Calculated volume per atom, density and formation energy of crystals of two elements

So far, 10 crystals of two elements have been calculated with SevenNet-l3i5 in SevenNet, and their volume per atom, density and formation energy are listed in the table.

```
crystal    structure  volume per atom (Å³)  density (g/cm³)  formation energy (eV/atom)
MgO      zinc blende                12.309              2.7                     -2.5925
ZnS      zinc blende                20.238              4.0                     -0.8187
SnF2        fluorite                17.052              5.1                     -2.2463
TiSe            Pnma                17.701              5.9                     -1.1413
SbO2          rutile                13.921              6.1                     -1.2008
NiAs        P6_3/mmc                17.289              6.4                     -0.0661
In2O3           Pbcn                12.854              7.2                     -1.5420
MoAs       NiAs type                16.349              8.7                     -0.1465
Ni3Pd     Cu3Au type                12.140              9.7                      0.0226
Pt2Ru      CdI2 type                15.118             18.0                      0.0219
```

The highest formation energy in the table belongs to Ni3Pd, at 0.0226 eV/atom, and the lowest to MgO, at -2.5925 eV/atom. As a rule, a higher formation energy goes along with a higher density in this table. For ZnS and In2O3, things go the other way: ZnS leads in formation energy with -0.8187 eV/atom against -1.5420 eV/atom, but its density is lower, at 4.0 g/cm³ compared with 7.2 g/cm³. For the rest of the table the mean formation energy is -0.6249 eV/atom, whereas the 3 crystals that contain oxygen average -1.7784 eV/atom.